Computed electronic permittivity and mean nearest-neighbour distance for a set of crystals that contain barium

Table 1 gives calculated values of electronic permittivity and mean nearest-neighbour distance for 13 crystals that contain barium. The calculations used r2SCAN+D3(BJ) and were run in the unnamed code.

| crystal | electronic relative permittivity | mean nearest-neighbour distance (Å) |
|---|---|---|
| BaWS4 (I4_1/a) | 5.29 | 2.3624 |
| Ba2LaTaO6 (C2/m) | 4.32 | 2.1741 |
| BaO (NiAs type) | 4.20 | 2.7306 |
| Ba2GeO4 (I4/mmm) | 4.15 | 2.1489 |
| Ba2SrO3 (Cmcm) | 4.06 | 2.6188 |
| Ba2LaSbO6 (Fm-3m) | 4.00 | 2.2350 |
| Ba2SnO4 (I4/mmm) | 3.99 | 2.2279 |
| BaSr2O3 (Cmcm) | 3.86 | 2.5473 |
| BaBiAsO6 (P312) | 3.81 | 1.9734 |
| BaSr5O6 (P-62m) | 3.75 | 2.5301 |
| BaSrCa2Nb2O9 (P-3m1) | 3.71 | 2.0964 |
| BaClF (P4/nmm) | 2.84 | 2.8292 |
| BaTiF6 (R-3m) | 2.55 | 1.9816 |

The table shows no clear relation between the electronic permittivity and the mean nearest-neighbour distance. The mean nearest-neighbour distance ranges from 1.9734 Å for BaBiAsO6 to 2.8292 Å for BaClF. With 3.86 and 3.81, the electronic permittivities of BaSr2O3 and BaBiAsO6 are close. Their mean nearest-neighbour distances of 2.5473 Å and 1.9734 Å are not.